This table gives the maximum gap near the Fermi level, change in volume per atom and maximum atomic spin moment of 10 lead-doped crystals that contain oxygen as calculated with PBEsol in Quantum ESPRESSO.

```json
[
  {"crystal": "YCuO2", "crystal structure": "R-3m", "defect": "Pb-doped, cell of 28 atoms", "max. gap near the Fermi level (eV)": 1.61, "change in volume (%)": 1.3, "max. spin moment of an atom (μB)": 0.1},
  {"crystal": "Na2TaO3", "crystal structure": "C2/m", "defect": "Pb-doped, cell of 36 atoms", "max. gap near the Fermi level (eV)": 1.41, "change in volume (%)": 3.0, "max. spin moment of an atom (μB)": 0.1},
  {"crystal": "Al3InO6", "crystal structure": "R3", "defect": "Pb-doped, cell of 40 atoms", "max. gap near the Fermi level (eV)": 1.79, "change in volume (%)": 5.3, "max. spin moment of an atom (μB)": 0.1},
  {"crystal": "ScAlO3", "crystal structure": "R32", "defect": "Pb-doped, cell of 40 atoms", "max. gap near the Fermi level (eV)": 2.12, "change in volume (%)": 3.7, "max. spin moment of an atom (μB)": 0.1},
  {"crystal": "AlGaIn2O6", "crystal structure": "P-6m2", "defect": "Pb-doped, cell of 30 atoms", "max. gap near the Fermi level (eV)": 0.85, "change in volume (%)": 2.1, "max. spin moment of an atom (μB)": 0.1},
  {"crystal": "LaAlO3", "crystal structure": "I4/mcm", "defect": "Pb-doped, cell of 40 atoms", "max. gap near the Fermi level (eV)": 2.45, "change in volume (%)": 6.0, "max. spin moment of an atom (μB)": 0.2},
  {"crystal": "LiNbO3", "crystal structure": "R-3", "defect": "Pb-doped, cell of 40 atoms", "max. gap near the Fermi level (eV)": 2.49, "change in volume (%)": 5.8, "max. spin moment of an atom (μB)": 0.2},
  {"crystal": "SrLaAlO4", "crystal structure": "I4mm", "defect": "Pb-doped, cell of 35 atoms", "max. gap near the Fermi level (eV)": 2.21, "change in volume (%)": 6.5, "max. spin moment of an atom (μB)": 0.2},
  {"crystal": "AlBO3", "crystal structure": "R-3c", "defect": "Pb-doped, cell of 40 atoms", "max. gap near the Fermi level (eV)": 3.85, "change in volume (%)": 6.7, "max. spin moment of an atom (μB)": 0.2},
  {"crystal": "BiFeO3", "crystal structure": "R3c", "defect": "Pb-doped, cell of 30 atoms", "max. gap near the Fermi level (eV)": 0.32, "change in volume (%)": -1.2, "max. spin moment of an atom (μB)": 3.4}
]
```

Crystals with a larger change in volume per atom tend to have a larger maximum gap near the Fermi level as well. Pb-doped SrLaAlO4 and Pb-doped LiNbO3 go against this tendency: Pb-doped SrLaAlO4 has the larger change in volume per atom (6.5 % against 5.8 %), yet its maximum gap near the Fermi level is smaller, 2.21 eV against 2.49 eV. A mean change in volume per atom of 5.0 % is found for the 6 crystals that contain aluminium, compared with 2.2 % for all others. In the change in volume per atom column, the top value is found for Pb-doped AlBO3 and the bottom value for Pb-doped BiFeO3, 6.7 % and -1.2 % respectively.